### Table of effective hole mass and effective electron mass for crystals that contain selenium

Below are 9 crystals that contain selenium with their effective hole mass and effective electron mass. The values come from calculations with GLLB-SC, run in GPAW 26.7.0. Before these calculations, the structures were relaxed with r2SCAN+D3(BJ).

| crystal | structure | hole mass (mₑ) | electron mass (mₑ) |
|---|---|---|---|
| In4SeS3 | P-3m1 | 0.3 | 0.17 |
| WMoSe4 | P-6m2 | 1.0 | 0.56 |
| GaInSe2 | P3m1 | 0.3 | 0.13 |
| GeSeS | Pc | 0.6 | 0.68 |
| GaSe | P6_3/mmc | 0.3 | 0.14 |
| ZrSnSe2S2 | P3m1 | 0.4 | 0.46 |
| WTeSe | P-3m1 | 1.1 | 0.73 |
| Hf2Se3S | Pm | 0.3 | 0.53 |
| GaInSe2 | P-6m2 | 0.3 | 0.13 |

The 3 crystals that contain gallium have a mean effective electron mass of 0.13 mₑ. The others have a mean of 0.52 mₑ. Crystals with a larger effective hole mass mostly have a larger effective electron mass. One exception is WMoSe4. It has a larger effective hole mass than GeSeS (1.0 mₑ against 0.6 mₑ), but a smaller effective electron mass (0.56 mₑ against 0.68 mₑ).